### Calculated elastic constant C44 and maximum zone-centre phonon frequency without LO shift of crystals of three elements

Below you will find 9 crystals of three elements. Their elastic constant C44 and maximum zone-centre phonon frequency without LO shift were computed with SevenNet-0 in SevenNet 0.13.0. The mean atomic mass in the table is not a calculated result. It follows directly from the formula.

```
crystal           C44 (GPa)  mean atomic mass (u)  max. phonon at Γ, no LO shift (cm⁻¹)
Mn2CdO4 (I4_1/a)       53.9                  40.9                                 604.1
NiRuSi4 (R-3m)          7.6                  45.4                                 262.8
AlCo4Si (P-6m2)        37.0                  48.5                                 389.6
AlNiCu2 (F-43m)        69.4                  53.2                                 272.9
Fe3Co2Ni (P-3m1)       18.5                  57.3                                 247.0
ScNbFe4 (F-43m)        65.1                  60.2                                 329.3
NaAuCl2 (P4/mmm)        6.5                  72.7                                 268.7
Zr2TeN (P4/mmm)        40.3                  81.0                                 336.2
TaCoW2 (F-43m)         54.9                 151.9                                 132.8
```

The elastic constant C44 ranges from 6.5 GPa for NaAuCl2 up to 69.4 GPa for AlNiCu2. Knowing the elastic constant C44 of one of these crystals tells you little about its maximum zone-centre phonon frequency without LO shift. Compare Mn2CdO4 and TaCoW2. Their elastic constant C44 is close (53.9 GPa versus 54.9 GPa), while their maximum zone-centre phonon frequency without LO shift is not (604.1 cm⁻¹ versus 132.8 cm⁻¹).